Calculated volume per atom and density of crystals of space group R3m

This table collects 9 crystals of space group R3m together with their volume per atom and density. The values come from calculations with MACE-MPA-0, run in MACE. You do not need a calculation for the mean atomic mass: it comes straight from the formula.

```json
[
  {"crystal": "RbK3Te4Se", "volume per atom (Å³)": 45.41, "density (g/cm³)": 3.22, "mean atomic mass (u)": 88.0},
  {"crystal": "NaCNO", "volume per atom (Å³)": 15.05, "density (g/cm³)": 1.79, "mean atomic mass (u)": 16.3},
  {"crystal": "InCuAsCl", "volume per atom (Å³)": 25.94, "density (g/cm³)": 4.62, "mean atomic mass (u)": 72.2},
  {"crystal": "Si5Ge4Sn", "volume per atom (Å³)": 22.89, "density (g/cm³)": 3.99, "mean atomic mass (u)": 55.0},
  {"crystal": "Cd5Se2S3", "volume per atom (Å³)": 27.83, "density (g/cm³)": 4.87, "mean atomic mass (u)": 81.6},
  {"crystal": "Al7GaNi4", "volume per atom (Å³)": 15.22, "density (g/cm³)": 4.49, "mean atomic mass (u)": 41.1},
  {"crystal": "In4As2PN", "volume per atom (Å³)": 25.12, "density (g/cm³)": 5.40, "mean atomic mass (u)": 81.8},
  {"crystal": "CoNi2Cu2", "volume per atom (Å³)": 11.29, "density (g/cm³)": 8.92, "mean atomic mass (u)": 60.7},
  {"crystal": "Zn2Hg3Te3Se2", "volume per atom (Å³)": 31.63, "density (g/cm³)": 6.69, "mean atomic mass (u)": 127.3}
]
```

Crystals with a higher mean atomic mass mostly have a larger volume per atom as well. Here is one case that does not fit: the mean atomic mass is 60.7 u for CoNi2Cu2 and 41.1 u for Al7GaNi4, while the volume per atom is 11.29 Å³ for CoNi2Cu2 and 15.22 Å³ for Al7GaNi4, so CoNi2Cu2 has the smaller volume per atom of the two. We can split the table into two groups: 3 crystals that contain selenium, with a mean volume per atom of 34.96 Å³, and the rest, with a mean of 19.25 Å³.